# Calculated substitution energy and maximum gap near the Fermi level for point defects in crystals that contain zirconium

For 9 point defects in crystals that contain zirconium, the substitution energy and maximum gap near the Fermi level were calculated with PBEsol using VASP. The values are given below.

```
crystal    crystal structure                      defect  substitution energy (eV)  max. gap near the Fermi level (eV)
Zr2HfTiO8                I-4  Sb-doped, cell of 48 atoms                     6.383                                2.23
ZrO2                P4_2/mnm   N-doped, cell of 24 atoms                     5.452                                2.59
ZrTi3O8                   Cm   N-doped, cell of 36 atoms                     4.957                                1.31
Ba2ZrHfO6             P4/mmm  Na-doped, cell of 30 atoms                     4.845                                3.43
ZrHf3O8                I-42m   V-doped, cell of 24 atoms                     4.334                                2.17
CaZrTa2O8                 C2  Mo-doped, cell of 24 atoms                     3.535                                2.19
ZrHf2TiO8              P-42m  La-doped, cell of 48 atoms                     2.916                                3.30
Zr2HfSiO8                I-4  Al-doped, cell of 48 atoms                     2.063                                4.14
Ba2ZrSnO6             P4/mmm  Sc-doped, cell of 30 atoms                     1.767                                1.81
```

In terms of substitution energy, Sb-doped Zr2HfTiO8 comes out on top with 6.383 eV, and Sc-doped Ba2ZrSnO6 at the bottom with 1.767 eV. No consistent tendency linking substitution energy to maximum gap near the Fermi level can be made out from these data.